### Table of defect formation energy, maximum shift of a host atom, maximum gap near the Fermi level and outward shift of the neighbours: point defects in crystals that contain indium

Listed below are defect formation energy, maximum shift of a host atom, maximum gap near the Fermi level and outward shift of the neighbours of 6 point defects in crystals that contain indium. All values were calculated with PBE+D3(BJ) using GPAW 26.7.0.

\begin{tabular}{lrrrrrr}
\hline
crystal & crystal structure & defect & defect formation energy (eV) & max. shift of a host atom (Å) & max. gap near the Fermi level (eV) & mean outward shift of neighbours (Å) \\
\hline
Ga2In2Se3S & P3m1 & Se vacancy (site 3 of 3), cell of 31 atoms & 3.02 & 0.2 & 0.24 & -0.15 \\
In2SeS & P-3m1 & S vacancy, cell of 31 atoms & 2.56 & 0.3 & 0.52 & -0.25 \\
Ga3InSe4 & P3m1 & Ga vacancy (site 2 of 3), cell of 31 atoms & 2.34 & 1.2 & 0.46 & -0.58 \\
In4Se3S & P3m1 & S-on-Se antisite (site 1 of 3), cell of 32 atoms & -0.25 & 0.0 & 0.48 & -0.03 \\
GaIn3Se3S & P3m1 & S-on-Se antisite (site 3 of 3), cell of 32 atoms & -0.30 & 0.0 & 0.49 & -0.03 \\
Ga2In2SeS3 & P3m1 & S-on-Se antisite, +1.5\% biaxial strain in the (0001) plane, cell of 32 atoms & -0.35 & 0.0 & 0.61 & -0.02 \\
\hline
\end{tabular}

The largest maximum gap near the Fermi level is that of the S-on-Se antisite in Ga2In2SeS3, at 0.61 eV, and the smallest is that of the Se vacancy in Ga2In2Se3S, at 0.24 eV. A higher defect formation energy tends to go with a smaller maximum gap near the Fermi level, with some exceptions. An exception is the S vacancy in In2SeS. Its defect formation energy, 2.56 eV, is higher than that of the S-on-Se antisite in In4Se3S, -0.25 eV, but its maximum gap near the Fermi level, 0.52 eV, is larger than the 0.48 eV of the S-on-Se antisite in In4Se3S.